# Data brief on gallium-doped crystals: substitution energy and maximum gap near the Fermi level

This brief covers 12 gallium-doped crystals. The substitution energy and maximum gap near the Fermi level in the table come from my PBEsol calculations in VASP 6.6.1.

<table>
<tr><th>crystal</th><th>crystal structure</th><th>defect</th><th>substitution energy (eV)</th><th>max. gap near the Fermi level (eV)</th></tr>
<tr><td>Si2N2O</td><td>Cmc2_1</td><td>Ga-doped, cell of 30 atoms</td><td>4.215</td><td>4.691</td></tr>
<tr><td>Al2PbO4</td><td>Ama2</td><td>Ga-doped, cell of 42 atoms</td><td>2.885</td><td>3.869</td></tr>
<tr><td>Mg2ZnO3</td><td>P-3m1</td><td>Ga-doped, cell of 24 atoms</td><td>1.374</td><td>2.552</td></tr>
<tr><td>SiC</td><td>P6_3mc</td><td>Ga-doped, cell of 32 atoms</td><td>2.547</td><td>1.835</td></tr>
<tr><td>Mg3CdO4</td><td>P-4m2</td><td>Ga-doped, cell of 32 atoms</td><td>1.795</td><td>1.450</td></tr>
<tr><td>ZrSiC2</td><td>R3m</td><td>Ga-doped, cell of 28 atoms</td><td>1.595</td><td>1.000</td></tr>
<tr><td>MgZn3O4</td><td>Cm</td><td>Ga-doped, −2.4% biaxial strain in the (11-20) plane, cell of 32 atoms</td><td>-0.120</td><td>0.837</td></tr>
<tr><td>Al2AsP</td><td>Cm</td><td>Ga-doped, −3.6% biaxial strain in the (11-20) plane, cell of 36 atoms</td><td>0.343</td><td>0.667</td></tr>
<tr><td>ZnCu2SiSe4</td><td>I-4</td><td>Ga-doped, cell of 32 atoms</td><td>-0.241</td><td>0.625</td></tr>
<tr><td>Ca2ZnN2</td><td>I4/mmm</td><td>Ga-doped, cell of 25 atoms</td><td>0.185</td><td>0.614</td></tr>
<tr><td>InAlSb2</td><td>P-4m2</td><td>Ga-doped, −2.25% biaxial strain in the (001) plane, cell of 32 atoms</td><td>0.019</td><td>0.428</td></tr>
<tr><td>Zn2CdSe3</td><td>P3m1</td><td>Ga-doped, cell of 24 atoms</td><td>1.034</td><td>0.401</td></tr>
</table>

The substitution energy and the maximum gap near the Fermi level tend to rise together in this table. Compare Ga-doped Zn2CdSe3 with Ga-doped MgZn3O4: Ga-doped Zn2CdSe3 has the higher substitution energy (1.034 eV versus -0.120 eV), but a maximum gap near the Fermi level (0.401 eV) that is smaller than that of Ga-doped MgZn3O4 (0.837 eV). Ga-doped Mg3CdO4 compared with Ga-doped Mg2ZnO3 is a further case. Its substitution energy is higher (1.795 eV vs. 1.374 eV), and its maximum gap near the Fermi level is nevertheless smaller (1.450 eV vs. 2.552 eV). Neutral defects only. The energies assume atoms are exchanged with the pure elements.